This table holds the ionisation energy, mean nearest-neighbour distance, electron affinity and band gap that I calculated for 11 films that contain phosphorus. The calculations were done with r2SCAN in the unnamed plane-wave code.

```
crystal         crystal structure    film  ionisation energy (eV)  mean nearest-neighbour distance (Å)  electron affinity (eV)  band gap (eV)
Ba4P2O(110)                  Cmce   9.7 Å                     2.5                                 2.79                     1.3            1.2
YPO4(110)                I4_1/amd   9.7 Å                     7.7                                 1.67                     2.2            5.4
BaAgP(11-20)             P6_3/mmc   8.9 Å                     3.3                                 2.72                     2.5            0.8
In3SbAsP(100)                Imm2   4.4 Å                     5.0                                 2.58                     3.7            1.3
GaAlP2(010)                Pmc2_1  20.0 Å                     5.6                                 2.34                     3.7            1.9
Cd2SiSnP4(100)                I-4   5.8 Å                     5.0                                 2.36                     3.8            1.1
ScPO4(100)                    I-4   8.6 Å                     7.0                                 1.59                     3.8            3.2
Ba2CuP2O8(001)               C2/m  13.2 Å                     5.4                                 1.73                     4.0            1.4
Al2In2PN3(010)                 Cm   8.8 Å                     5.5                                 1.98                     4.3            1.2
CdSiP2(110)                 I-42d  18.0 Å                     5.7                                 2.31                     4.3            1.4
Al2SbP(11-20)                P3m1   6.1 Å                     5.3                                 2.41                     4.5            0.8
```

As a rule, the mean nearest-neighbour distance is smaller where the ionisation energy is higher, though not in every case. This does not hold for GaAlP2(010) and Ba2CuP2O8(001). Although GaAlP2(010) has the higher ionisation energy (5.6 eV against 5.4 eV), its mean nearest-neighbour distance of 2.34 Å is larger than that of Ba2CuP2O8(001), 1.73 Å.